## Lattice parameter c, static permittivity, lattice parameter b and electronic permittivity across crystals of space group Pbcn, as calculated

VASP 6.6.1 calculations at the PBE level supplied the lattice parameter c, static permittivity, lattice parameter b and electronic permittivity of the 8 crystals of space group Pbcn collected here.

```
crystal  c (Å)  static relative permittivity  b (Å)  electronic relative permittivity
Ga2O3     5.19                          18.0   5.08                              4.77
SiO2      4.53                          11.6   5.08                              3.54
GeO2      4.84                          15.2   5.41                              4.72
MgH2      4.92                          11.0   5.43                              4.02
TiO2      4.93                          81.0   5.58                              7.44
MgF2      5.11                           5.8   5.63                              1.99
Y2O3      5.90                          20.5   5.79                              4.29
ZrO2      5.27                          29.2   5.80                              5.08
```

Sorting the table by electronic permittivity reveals a broad trend: crystals with a higher electronic permittivity mostly have a higher static permittivity too. Ga2O3 and Y2O3 do not fit the pattern. The electronic permittivity of Ga2O3, 4.77, is higher than that of Y2O3, 4.29, but its static permittivity is lower: 18.0 versus 20.5. The highest electronic permittivity in the table belongs to TiO2, at 7.44, and the lowest electronic permittivity to MgF2, at 1.99.